We calculated the formation energy and mean nearest-neighbour distance of 11 crystals that contain aluminium with PET-OMat-S in UPET 0.3.1, and the table collects the results.

```
crystal             formation energy (eV/atom)  mean nearest-neighbour distance (Å)
Al4Ag (I4/mmm)                         -0.0148                                2.840
AlAg (P3m1)                            -0.0488                                2.778
TiAl4W (F222)                          -0.1381                                2.688
Al2Ga2Sb3As (Amm2)                     -0.1969                                2.580
Al4CuRu (P4/nmm)                       -0.2468                                2.518
TiTaNbAl9 (Fmm2)                       -0.3812                                2.705
Al2Ga2As3P (Pm)                        -0.4263                                2.436
Al8CoCuRh2 (Cmmm)                      -0.4594                                2.499
Sc2AlAs3 (P-6m2)                       -0.8423                                2.723
Al5InN6 (R3)                           -1.1797                                1.923
YSc2AlN4 (C2/m)                        -1.5889                                2.205
```

A higher formation energy tends to go with a larger mean nearest-neighbour distance in this table. For Al4CuRu and Sc2AlAs3, the formation energy is -0.2468 eV/atom and -0.8423 eV/atom, and the mean nearest-neighbour distance is 2.518 Å and 2.723 Å. Here the crystal with the higher formation energy has the smaller mean nearest-neighbour distance, against the tendency. The largest mean nearest-neighbour distance belongs to Al4Ag, at 2.840 Å. The smallest belongs to Al5InN6, at 1.923 Å.